We calculated the Debye temperature and mean nearest-neighbour distance of 9 crystals of two elements with PET-OMat-S in UPET, and the table summarizes the results.

| crystal | elastic Debye temperature (K) | mean nearest-neighbour distance (Å) |
|---|---|---|
| NbN (NiAs type) | 695.71 | 2.23 |
| Si9Ge (Cm) | 569.03 | 2.37 |
| Fe5Co2 (C2/m) | 470.04 | 2.44 |
| Mn5Ga3 (P6_3/mcm) | 327.96 | 2.50 |
| NiW (Pmm2) | 313.95 | 2.57 |
| Pd3Ir (C2/c) | 302.95 | 2.70 |
| NaAs (P2_12_12_1) | 177.11 | 2.74 |
| Li3In (Fm-3m) | 270.03 | 2.87 |
| TlPb (R-3m) | 119.96 | 3.52 |

Crystals with a larger mean nearest-neighbour distance mostly have a lower Debye temperature, though this is a tendency and not a strict rule. Li3In and NaAs go against this trend. Li3In has the larger mean nearest-neighbour distance of the two (2.87 Å against 2.74 Å), yet its Debye temperature (270.03 K) is higher than that of NaAs (177.11 K). Of all the crystals listed, TlPb has the largest mean nearest-neighbour distance, at 3.52 Å. The smallest value belongs to NbN, at 2.23 Å.